Results for films with (101) faces, work function and maximum atomic spin moment

Below are work function and maximum atomic spin moment for 10 films with (101) faces. Every value comes from PBEsol calculations done in the unnamed code.

```
crystal           crystal structure                     film  work function (eV)  max. spin moment of an atom (μB)
BaCr2As2(101)                I4/mmm                   11.4 Å                4.09                              2.80
TlNi2SO(101)                      –    7 Å, O at the surface                4.66                              0.28
Ba3Mn6As2P4(101)                  –  11 Å, As at the surface                4.08                              2.68
EuFe2As2(101)                I4/mmm                    3.7 Å                4.50                              6.64
BaMn2P2(101)                 I4/mmm                    7.2 Å                3.95                              2.55
PaBr4(101)                 I4_1/amd                    5.9 Å                4.73                              0.88
MnAl(101)                    P4/mmm                   10.7 Å                4.67                              2.73
VO2(101)                     rutile                    9.5 Å                4.93                              1.12
RbFe2Bi2(101)                I4/mmm                   10.5 Å                3.00                              2.42
CoCuSn4(101)                 P4/mmm                    3.6 Å                4.27                              0.63
```

No clear relation between work function and maximum atomic spin moment shows up in this table. The largest work function in the table belongs to VO2(101) (4.93 eV), the smallest work function to RbFe2Bi2(101) (3.00 eV).